VASP 6.6.1 was used to calculate the volume per atom and density of states near the Fermi level of 14 crystals of three elements with r2SCAN, and the results were entered in the table.

| crystal | structure | volume per atom (Å³) | DOS within 0.2 eV of the Fermi level (states/eV per atom) |
|---|---|---|---|
| SrSnSe3 | cubic perovskite | 29.401 | 0.479 |
| Si3Sn4C | Pmm2 | 24.073 | 0.159 |
| Zr4CuAg | C2/m | 20.342 | 0.608 |
| LaFe2P2 | I4/mmm | 15.804 | 0.680 |
| W3SnC | Pm-3m | 14.788 | 0.515 |
| NiPdGe2 | P2_1/m | 14.753 | 0.325 |
| TiW2Si3 | Cm | 14.543 | 0.337 |
| RbHgH3 | cubic perovskite | 14.388 | 0.125 |
| Ta2SiC | R-3m | 14.031 | 0.633 |
| NiIrSi2 | P4mm | 12.675 | 0.370 |
| TiW3N2 | Imm2 | 11.996 | 0.334 |
| TaW2N3 | R32 | 10.430 | 0.449 |
| TaMo3N4 | R-3m | 10.316 | 0.618 |
| Ti2NbN3 | I4/mmm | 9.973 | 0.426 |

- Of the crystals listed, LaFe2P2 had the highest density of states near the Fermi level, 0.680 states/eV per atom, and RbHgH3 had the lowest density of states near the Fermi level, 0.125 states/eV per atom.
- Sorting the crystals by density of states near the Fermi level left their values of volume per atom without any clear pattern.
- With a density of states near the Fermi level of 0.608 states/eV per atom, Zr4CuAg was close to TaMo3N4 (0.618 states/eV per atom), but its volume per atom of 20.342 Å³ differed clearly from the 10.316 Å³ of TaMo3N4.